### Computed effective hole mass, band gap and volume per atom of crystals that contain potassium

Using VASP with r2SCAN, I obtained effective hole mass, band gap and volume per atom for 7 crystals that contain potassium. These are listed in the table.

```
crystal	hole mass (mₑ)	band gap (eV)	volume per atom (Å³)
KBe2BO3F2 (R32)	2.597	6.98	11.603
K3MoBr6 (Fm-3m)	2.394	2.39	36.006
KSn4P3O12 (R3c)	2.209	4.12	16.992
KN3 (P4/mmm)	2.004	4.05	17.134
KYO2 (R-3m)	1.120	4.56	16.040
KNaAlGaTe4 (I222)	0.563	1.27	31.050
K2GeSnSb2 (P3m1)	0.303	0.30	34.535
```

The largest volume per atom in the table belongs to K3MoBr6 (36.006 Å³), the smallest to KBe2BO3F2 (11.603 Å³). Crystals with a larger volume per atom mostly have a smaller band gap. An exception is K3MoBr6: its volume per atom (36.006 Å³) is larger than that of KNaAlGaTe4 (31.050 Å³), yet its band gap (2.39 eV) is larger than that of KNaAlGaTe4 (1.27 eV). Among the entries, 3 crystals contain oxygen. Their mean volume per atom comes to 14.878 Å³, while the remaining crystals give 29.681 Å³.